Below you'll find elastic constant C12, elastic constant C13 and volume per atom for 11 crystals of space group R-3m. These are calculated values. I used the unnamed code with PBEsol.

| crystal | C12 (GPa) | C13 (GPa) | volume per atom (Å³) |
|---|---|---|---|
| LiInTe2 | 24.8 | 20.7 | 26.25 |
| ZrSn3Se8 | 20.1 | 19.2 | 26.17 |
| HgSbSe2 | 57.4 | 52.8 | 24.76 |
| Mg8Te3Se4S | 32.7 | 33.8 | 21.96 |
| SiGe | 44.8 | 35.5 | 21.28 |
| In4C3 | 92.8 | 55.7 | 16.71 |
| Ta2Al3Ni | 83.1 | 102.8 | 14.48 |
| Cu3AgO2 | 68.1 | 80.5 | 13.75 |
| Ta3Al4C6 | 150.1 | 122.7 | 11.10 |
| Ti3Nb2N5 | 176.3 | 228.8 | 9.78 |
| ScAlN2 | 127.6 | 91.1 | 9.73 |

There is a rough inverse trend. A higher elastic constant C12 mostly comes with a smaller volume per atom. It doesn't hold for every pair. In4C3 has an elastic constant C12 of 92.8 GPa and Cu3AgO2 one of 68.1 GPa. Still, the volume per atom of In4C3 (16.71 Å³) is larger than that of Cu3AgO2 (13.75 Å³). The 3 crystals that contain selenium have a mean volume per atom of 24.30 Å³. The others average 15.38 Å³. Of all these crystals, LiInTe2 has the largest volume per atom and ScAlN2 the smallest. The values are 26.25 Å³ and 9.73 Å³.